Here are 6 crystals of three elements with their maximum atomic spin moment, degree of spin polarisation near the Fermi level and density of states near the Fermi level, calculated with vdW-DF-C09 using SIESTA. For the geometries, I used structures relaxed with r2SCAN.

| crystal | structure | max. spin moment of an atom (μB) | degree of spin polarisation (%) | DOS within 0.2 eV of the Fermi level (states/eV per atom) |
|---|---|---|---|---|
| LaFeCo | Imma | 2.168 | 48 | 1.17 |
| SrRuO3 | Imma | 1.176 | 17 | 0.52 |
| ScFeCo | Imma | 2.026 | 35 | 0.92 |
| SrRuO3 | I4/mcm | 1.006 | 16 | 0.59 |
| CoNiRu | C2/m | 1.398 | 17 | 1.46 |
| Mn4C3O | R-3m | 2.707 | 18 | 0.72 |

There is a tendency for a higher degree of spin polarisation near the Fermi level to come with a larger maximum atomic spin moment. Against this, LaFeCo has a higher degree of spin polarisation near the Fermi level than Mn4C3O (48 % against 18 %), while its maximum atomic spin moment is smaller: 2.168 μB against 2.707 μB. In terms of maximum atomic spin moment, the range runs from 1.006 μB for SrRuO3 (I4/mcm) up to 2.707 μB for Mn4C3O.